# Calculated layer spacing, energy above the bulk and band gap for sheets that contain tellurium

Calculations with vdW-DF-cx in SIESTA gave the layer spacing, energy above the bulk and band gap listed here. The table holds 11 sheets that contain tellurium.

```
crystal         form  layer spacing (Å)  energy above the bulk (J/m²)  band gap (eV)
InTe        3 layers               8.78                           0.3            0.7
Pt3Te2Se4   2 layers              15.38                           0.6            0.0
TaWTe2S2    2 layers               6.34                           0.6            0.0
MoTe2       2 layers               7.02                           0.4            1.0
GeSb2Te3Se  2 layers              13.73                           0.5            0.0
SnBiSbTe4   2 layers              13.92                           0.4            0.5
In4TeSeS2   2 layers               8.49                           0.3            1.1
La2TeI2     2 layers              10.87                           0.3            0.0
SnTeS       4 layers               6.23                           0.4            0.0
MnBi2Te4    2 layers              13.72                           0.3            0.7
In2Te3      2 layers               9.54                           0.4            0.0
```

The largest layer spacing in the table belongs to Pt3Te2Se4. The smallest belongs to SnTeS. Sorting by layer spacing gives no clear order in band gap. The two look unrelated in this set. The layer spacing of GeSb2Te3Se is 13.73 Å. For SnBiSbTe4, it is 13.92 Å, nearly the same. But the band gap values are 0.0 eV and 0.5 eV. Consider the 3 crystals that contain sulfur. On average their layer spacing is 7.02 Å. The remaining crystals average 11.62 Å.